## Surface energy and ionisation energy of films that contain cobalt

The table below gives the surface energy and ionisation energy of 8 films that contain cobalt, calculated with r2SCAN in the unnamed code.

| crystal | crystal structure | film | surface energy (J/m²) | ionisation energy (eV) |
|---|---|---|---|---|
| TiCoO3(0001) | R-3 | 9.3 Å | 0.953 | 4.518 |
| ZrCoBi(110) | half-Heusler | 4.4 Å | 1.440 | 3.963 |
| LiCoF4(010) | P2_1/c | 7.2 Å | 0.638 | 8.228 |
| CoAs2O6(11-20) | P-31m | 4.8 Å | 1.216 | 6.994 |
| CeCo2Si2(100) | I4/mmm | 3.9 Å | 1.836 | 4.115 |
| NaCoO2(11-20) | R-3m | 5.8 Å | 1.993 | 3.649 |
| CoAgO2(11-20) | R-3m | 8.5 Å | 1.673 | 4.783 |
| VCoSi(110) | half-Heusler | 15.3 Å | 2.960 | 4.489 |

The surface energy ranges from 0.638 J/m² for LiCoF4(010) up to 2.960 J/m² for VCoSi(110). Crystals with a higher ionisation energy tend, on the whole, to have a lower surface energy. One departure from the trend involves VCoSi(110) and ZrCoBi(110). The ionisation energy is 4.489 eV for VCoSi(110) and 3.963 eV for ZrCoBi(110), whereas the surface energy is 2.960 J/m² and 1.440 J/m² respectively, so the surface energy of VCoSi(110) is higher despite its higher ionisation energy. Comparing TiCoO3(0001) with VCoSi(110) shows that similar ionisation energies (4.518 eV, 4.489 eV) can coexist with quite different surface energies (0.953 J/m², 2.960 J/m²).